Calculations with PBEsol, carried out in the unnamed code, gave the density, minimum optical phonon frequency, Fermi velocity and volume per atom of 9 crystals of space group P4/mmm that contain molybdenum shown in the table.

| crystal | density (g/cm³) | min. optical phonon at Γ (cm⁻¹) | mean Fermi velocity (×10⁵ m/s) | volume per atom (Å³) |
|---|---|---|---|---|
| Al2PtMo | 9.914 | 110.8 | 3.607 | 14.4 |
| NbWMo2 | 12.258 | 150.5 | 7.311 | 15.9 |
| AgMo | 10.770 | 126.2 | 5.934 | 15.7 |
| TaW2Mo | 16.729 | 149.8 | 7.887 | 16.0 |
| ZrMoN2 | 8.265 | -117.8 | 5.279 | 10.8 |
| Ti2AlMo | 5.792 | 174.0 | 3.559 | 15.7 |
| TaMoCN | 12.130 | -148.7 | 6.536 | 10.4 |
| Al2RhMo | 7.486 | 71.6 | 5.725 | 14.0 |
| CoMo | 10.290 | 182.1 | 5.438 | 12.5 |

Of the crystals in the table, TaW2Mo had the highest Fermi velocity (7.887 ×10⁵ m/s) and Ti2AlMo the lowest Fermi velocity (3.559 ×10⁵ m/s). On the whole, the density and the Fermi velocity rose together: crystals whose density was higher mostly also had a higher Fermi velocity. An exception was Al2PtMo, whose density of 9.914 g/cm³ exceeded the 7.486 g/cm³ of Al2RhMo, while its Fermi velocity of 3.607 ×10⁵ m/s was lower than the 5.725 ×10⁵ m/s of Al2RhMo. Negative values in the table denote imaginary phonon frequencies, which indicated that the structure was not stable in this form.